**Mean nearest-neighbour distances of crystals of three elements**

The table below lists the mean nearest-neighbour distances of 16 crystals of three elements, as calculated with PBEsol in VASP. The mean atomic mass listed here is derived from the formula, not computed by the workflow.

```
crystal,mean atomic mass (u),mean nearest-neighbour distance (Å)
HfFeSe (half-Heusler),104,2.4846
LiLa2Rh2 (P4/mbm),98,2.8829
Mg3SeS2 (Cm),36,2.4636
GeBi2Te4 (I-4m2),143,3.0018
InAgO (C2/c),80,2.1556
InAu3Sn4 (P-3m1),148,2.8346
SrPbTe2 (R-3m),138,3.2603
Ca3Y3Sn2 (Pmmm),78,3.3781
MgCd5O6 (P31m),57,2.1013
MoGeC2 (P3m1),48,1.9765
Al3Cu3Ir2 (P-6m2),82,2.4406
Al2PbO4 (Ama2),46,1.8383
CdHg2Te3 (Cm),149,2.8166
ZrNiGe2 (Pmn2_1),74,2.4767
VCoSi4 (R-3m),37,2.3128
NaAuCl4 (P2_1/c),60,2.3787
```

Of the crystals in the table, Ca3Y3Sn2 has the largest mean nearest-neighbour distance, at 3.3781 Å, and Al2PbO4 the smallest mean nearest-neighbour distance, at 1.8383 Å. The two properties tend to move together: where the mean atomic mass is higher, the mean nearest-neighbour distance is usually larger too.

A counterexample appears with CdHg2Te3 and Ca3Y3Sn2: with 149 u against 78 u, CdHg2Te3 has the higher mean atomic mass, and still its mean nearest-neighbour distance is smaller, at 2.8166 Å compared with 3.3781 Å. The comparison of InAgO with Mg3SeS2 gives another exception. Although the mean atomic mass of InAgO is higher at 80 u, against 36 u for Mg3SeS2, its mean nearest-neighbour distance of 2.1556 Å is smaller than the 2.4636 Å found for Mg3SeS2.